The distance to the site's neighbours and substitution energy of selenium-doped crystals as calculated

Below are 10 selenium-doped crystals with their distance to the site's neighbours and substitution energy. All values are calculated, with SevenNet-l3i5 in SevenNet.

```
crystal    crystal structure                                                                defect  mean distance to neighbours (Å)  substitution energy (eV)
MgCN2                   R-3m                                            Se-doped, cell of 64 atoms                             1.72                     2.857
CuBS2                  I-42d                                            Se-doped, cell of 32 atoms                             2.08                     0.502
Si3N4                 P6_3/m                                            Se-doped, cell of 28 atoms                             2.26                     5.176
GaAlP2                  P3m1                                            Se-doped, cell of 36 atoms                             2.54                    −0.579
Cu2PS4                 I-42m                                            Se-doped, cell of 56 atoms                             2.27                     2.195
CaF2                fluorite                                            Se-doped, cell of 24 atoms                             2.65                     7.254
InN                 wurtzite                                            Se-doped, cell of 48 atoms                             2.04                     3.325
PbClF                   Pmmn     Se-doped, −2% biaxial strain in the (100) plane, cell of 24 atoms                             2.87                     4.676
HfIN                       –                                     Se-doped, sheet, cell of 24 atoms                             3.31                     0.212
Cu3TeS3Cl                R3m  Se-doped, +0.8% biaxial strain in the (0001) plane, cell of 32 atoms                             2.40                     1.030
```

Sorting the crystals by distance to the site's neighbours does not bring their substitution energy into any recognisable order. All defects are treated as neutral. Their energies refer to exchange of atoms with the pure elements.